# Crystals that contain zinc and their computed minimum direct gaps

For 10 crystals that contain zinc I ran r2SCAN calculations in GPAW 26.7.0. The table shows the resulting minimum direct gaps. I took the crystal structures from an earlier relaxation with PBEsol and did not relax them again. The mean atomic mass in the table is taken from the formula and is not a calculation result.

```
crystal    structure  minimum direct gap (eV)  mean atomic mass (u)
ZnPbS2          R-3m                      1.3                    84
Zn2TeS           R3m                      0.8                    73
ZnAl2Se4         I-4                      2.9                    62
Zn3CdSeS3       P3m1                      1.3                    60
HfZn2SnO6     P2_1/c                      3.2                    52
ZnCdSn2O6         R3                      2.0                    51
HfZn2GeO6         R3                      3.8                    48
MgZn3S4        Pm-3m                      0.7                    44
ZnTeO4         F-43m                      2.5                    43
MgZn2O3         P3m1                      1.8                    34
```

The minimum direct gap ranges from 0.7 eV for MgZn3S4 up to 3.8 eV for HfZn2GeO6. The mean atomic mass tells you little about the minimum direct gap in this table. I don't see a consistent pattern. I get a mean minimum direct gap of 1.0 eV for the 4 crystals that contain sulfur and 2.7 eV for all others.